The volume per atom and maximum atomic spin moment of crystals of space group R3 that contain oxygen

For 14 crystals of space group R3 that contain oxygen I calculated the volume per atom and maximum atomic spin moment with PBE+U, running the calculations in VASP 6.6.1. The results are in the table that follows.

```
crystal    volume per atom (Å³)  max. spin moment of an atom (μB)
CoNi2SbO6                 10.29                              1.77
LiV2ZnO6                  10.29                              0.97
VCr3O6                    10.38                              2.94
Mn3SO6                    10.46                              4.61
Ti2CrNiO6                 10.49                              3.29
MgTi2MnO6                 10.87                              4.58
Zn2CoWO6                  11.18                              2.73
Mn2NiWO6                  11.47                              4.60
Mn2CoMoO6                 11.47                              4.60
TaMn2FeO6                 11.51                              4.60
Cr2FeBiO6                 11.65                              4.24
ScNbMn2O6                 12.05                              4.59
K2VSi3O9                  14.83                              1.01
Co3AsO4F3                 16.48                              2.73
```

In this table I see no clear relation between the volume per atom and the maximum atomic spin moment. LiV2ZnO6 and Ti2CrNiO6 have nearly the same volume per atom, 10.29 Å³ and 10.49 Å³, but clearly different maximum atomic spin moments: 0.97 μB and 3.29 μB.